Below are maximum atomic spin moment, maximum gap near the Fermi level and substitution energy for 8 point defects in crystals that contain sulfur. Every value is a calculated result. The calculations used PBE and were run in CP2K 2026.2.

| crystal | crystal structure | defect | max. spin moment of an atom (μB) | max. gap near the Fermi level (eV) | substitution energy (eV) |
|---|---|---|---|---|---|
| Al2S3 | P6_1 | P-doped, cell of 30 atoms | 0.7 | 1.63 | 2.44 |
| LiGaS2 | I-42d | As-doped, cell of 32 atoms | 0.8 | 1.54 | 2.36 |
| SiGeS4 | I-4 | Bi-doped, cell of 30 atoms | 0.2 | 1.29 | 2.70 |
| HgSO4 | – | Au-doped, sheet, cell of 24 atoms | 0.5 | 1.29 | 1.76 |
| S | P3_221 | Bi-doped, cell of 27 atoms | 0.9 | 0.80 | 0.45 |
| NaS | P6_3/mmc | P-doped, cell of 32 atoms | 0.6 | 0.54 | 1.70 |
| Hf3TeS5 | – | Bi-doped, sheet, cell of 36 atoms | 0.5 | 0.35 | 2.46 |
| Ga2NiS4 | – | In-doped, sheet, cell of 28 atoms | 1.2 | 0.29 | 0.59 |

Of all crystals in the table, Bi-doped SiGeS4 has the highest substitution energy, with 2.70 eV. Bi-doped S has the lowest, with 0.45 eV. In this table, a higher substitution energy tends to go with a smaller maximum atomic spin moment. The tendency has exceptions. Compare P-doped Al2S3 with Au-doped HgSO4. The substitution energy is 2.44 eV for P-doped Al2S3 and 1.76 eV for Au-doped HgSO4, so it is higher for P-doped Al2S3. The maximum atomic spin moment is 0.7 μB for P-doped Al2S3 and 0.5 μB for Au-doped HgSO4, which is larger for P-doped Al2S3. The defects considered here are neutral. Atoms removed or added are exchanged with the pure elements.